### Maximum zone-centre phonon frequency without LO shift, Debye temperature and Young's modulus of crystals that contain zinc

Data: maximum zone-centre phonon frequency without LO shift, Debye temperature and Young's modulus of 12 crystals that contain zinc, each value calculated in SevenNet with SevenNet-l3i5.

```
crystal         structure  max. phonon at Γ, no LO shift (cm⁻¹)  elastic Debye temperature (K)  Young's modulus (GPa)
ZnAlAu       half-Heusler                                 186.6                            127                   24.4
Zn2CdHg3Te6          P3m1                                 154.1                            144                   34.1
Mg3ZnSe4               Cm                                 299.4                            247                   46.3
ZnAg2SiS4          Pmn2_1                                 494.4                            245                   47.5
Zn2CdNiO4              Cm                                 484.1                            255                   51.3
ZnCuO2              P-4m2                                 439.4                            269                   52.8
Zn5Cd3S8             P3m1                                 313.6                            262                   55.9
Li4NbZn3O8           R-3m                                 630.6                            388                   78.4
V2ZnAl             P4/mmm                                 336.9                            364                  108.7
Mg2ZnCd3O6           P2/m                                 534.3                            381                  113.3
Sc2Zn3O6              R3m                                 646.1                            477                  135.1
Mg2ZnCdO4             R3m                                 571.9                            517                  172.7
```

- The highest Young's modulus belongs to Mg2ZnCdO4 (172.7 GPa), the lowest Young's modulus to ZnAlAu (24.4 GPa).
- A higher Young's modulus generally goes with a higher Debye temperature.
- Compare ZnAg2SiS4 with Mg3ZnSe4: the Young's modulus is 47.5 GPa and 46.3 GPa, so ZnAg2SiS4 has the higher Young's modulus. The Debye temperature of ZnAg2SiS4 (245 K) is nevertheless lower than that of Mg3ZnSe4 (247 K).